Data for crystals that contain tellurium: calculated densities

We calculated the densities of 11 crystals that contain tellurium with MACE-MPA-0. The calculations were run in MACE 0.3.16, and the results are collected in the table below. Unlike the other columns, the mean atomic mass was not calculated but simply taken from the formula.

```
crystal             mean atomic mass (u)  density (g/cm³)
PdPt3Te8 (R-3)                     142.7             9.42
Cd3Hg3Te5S (Pmmm)                  134.1             7.90
NaBiTe2 (I4_1/amd)                 121.8             6.11
CdTe (P3_121)                      120.0             6.19
GaInAg2Te4 (Ama2)                  113.8             5.60
ZrTe (Pnma)                        109.4             7.41
RbKPd3Te4 (Fdd2)                   106.0             5.62
CdCu2GeTe4 (I-42m)                 102.8             5.72
MnAl2Te4 (I-42m)                    88.5             4.54
Mg3MnTe4 (P-4m2)                    79.8             3.88
Mg2ZnTe2S (P3m1)                    66.9             3.72
```

The highest density in the table belongs to PdPt3Te8 (9.42 g/cm³). The lowest density belongs to Mg2ZnTe2S (3.72 g/cm³). Broadly, the mean atomic mass follows the density: a higher density mostly goes with a higher mean atomic mass. ZrTe and NaBiTe2 show an exception. The density is higher for ZrTe (7.41 g/cm³, against 6.11 g/cm³ for NaBiTe2), yet the mean atomic mass of ZrTe is lower: 109.4 u against 121.8 u. NaBiTe2 is less dense than ZrTe even though its atoms are heavier. The reason is that they take up more room, 33.1 Å³ per atom against 24.5 Å³, and density is the mean atomic mass divided by the volume per atom. CdCu2GeTe4 and GaInAg2Te4 likewise go against the tendency. Of the two, CdCu2GeTe4 has the higher density (5.72 g/cm³, compared with 5.60 g/cm³ for GaInAg2Te4), and still its mean atomic mass of 102.8 u is lower than the 113.8 u of GaInAg2Te4.